Crystals of three elements: minimum direct gaps

Below are minimum direct gaps of 13 crystals of three elements. None of the values is measured. They were computed in VASP with EV93. The structures were relaxed beforehand with r2SCAN. Mean atomic mass comes from the chemical formula, not from the calculations.

```
crystal	structure	mean atomic mass (u)	minimum direct gap (eV)
Li2GeSe3	Imm2	54	1.067
Zn2CdTe3	P3m1	104	1.357
Zn2CdSe3	P3m1	80	1.468
AlAgSe2	P3m1	73	1.508
MgSiAs2	I-42d	51	1.617
MgIn2Se4	I-42m	81	1.691
Sc3GaN4	R-3m	33	1.739
Bi2TeO6	Cmce	71	1.848
SbNO	Cc	51	1.958
AsNO	Cc	35	3.544
LiYS2	I-42d	40	3.634
LiAlS2	I-42d	25	4.284
Ca3Ta2O8	R-3m	47	4.864
```

The mean atomic mass and the minimum direct gap tend to move in opposite directions. Crystals with a higher mean atomic mass mostly have a smaller minimum direct gap. MgIn2Se4 and Li2GeSe3 form an exception. MgIn2Se4 has a higher mean atomic mass (81 u against 54 u). Its minimum direct gap is larger all the same (1.691 eV against 1.067 eV). Ca3Ta2O8 and Sc3GaN4 form another exception. Ca3Ta2O8 has the higher mean atomic mass, at 47 u against 33 u. Yet its minimum direct gap is larger, at 4.864 eV against 1.739 eV. The 4 crystals that contain selenium have a mean minimum direct gap of 1.433 eV. The others average 2.761 eV. For minimum direct gap, Ca3Ta2O8 leads with 4.864 eV. Li2GeSe3 comes last with 1.067 eV.